For 12 crystals that contain carbon, the table gives the formation energy, density and mean nearest-neighbour distance as calculated with PBEsol in the unnamed plane-wave code. These results say nothing about whether every crystal listed can actually be made. Some are known only on paper.

| crystal | structure | formation energy (eV/atom) | density (g/cm³) | mean nearest-neighbour distance (Å) |
|---|---|---|---|---|
| FeNiC2O6 | R-3 | −1.1971 | 4.301 | 1.4481 |
| Ti5C2N3 | P-6m2 | −1.0188 | 5.117 | 2.1448 |
| Ti5Al2C3 | R-3m | −0.8145 | 4.237 | 2.2421 |
| Nb4C3N | Pm-3m | −0.7673 | 8.038 | 2.2165 |
| NbC | P6_3mc | 0.0231 | 6.315 | 2.0682 |
| TaWSi2C4 | P222_1 | 0.3016 | 8.232 | 1.9361 |
| Si5C7 | Cm | 0.4019 | 2.977 | 1.7078 |
| Si2Ge2PbC | Cm | 0.4595 | 5.870 | 2.2111 |
| Ge3C | C2/m | 0.4808 | 5.779 | 2.0103 |
| Sn3C | Pm | 0.5157 | 6.249 | 2.3379 |
| Si5Sn2C3 | Imm2 | 0.7313 | 4.221 | 2.0815 |
| MoC2 | I4/mmm | 0.8712 | 7.355 | 1.6718 |

For these crystals, the formation energy does not follow the density in any clear way. The 4 crystals that contain silicon have a mean formation energy of 0.4736 eV/atom. For the others, the mean is −0.2384 eV/atom.